## Results for point defects in crystals that contain arsenic: change in volume per atom and density of states near the Fermi level

I calculated the change in volume per atom and density of states near the Fermi level of 7 point defects in crystals that contain arsenic with PBEsol, using GPAW, and the values are collected below.

| crystal | crystal structure | defect | change in volume (%) | DOS within 0.4 eV of the Fermi level (states/eV per atom) |
|---|---|---|---|---|
| Pd2As | P-62m | 11.1% Ge | -0.6 | 0.49 |
| FeOsSb3As | Pm | 16.7% P | -4.7 | 0.43 |
| Al2GaAs3 | Immm | 10% Si | -0.3 | 0.43 |
| In3AsP2 | P-3m1 | Se-doped, cell of 24 atoms | 1.3 | 0.40 |
| TaNb2MoAs8 | Cm | 4.17% Al | 0.1 | 0.29 |
| YAs | rock salt | Ge-doped, cell of 32 atoms | 0.0 | 0.22 |
| Ga4BiAs3 | Pmm2 | 16.7% Si | -0.8 | 0.16 |

Of all entries, Se-doped In3AsP2 shows the largest change in volume per atom, at 1.3 %, while the smallest change in volume per atom belongs to FeOsSb3As with 16.7% P, at -4.7 %. Knowing the density of states near the Fermi level of a crystal here says little about its change in volume per atom.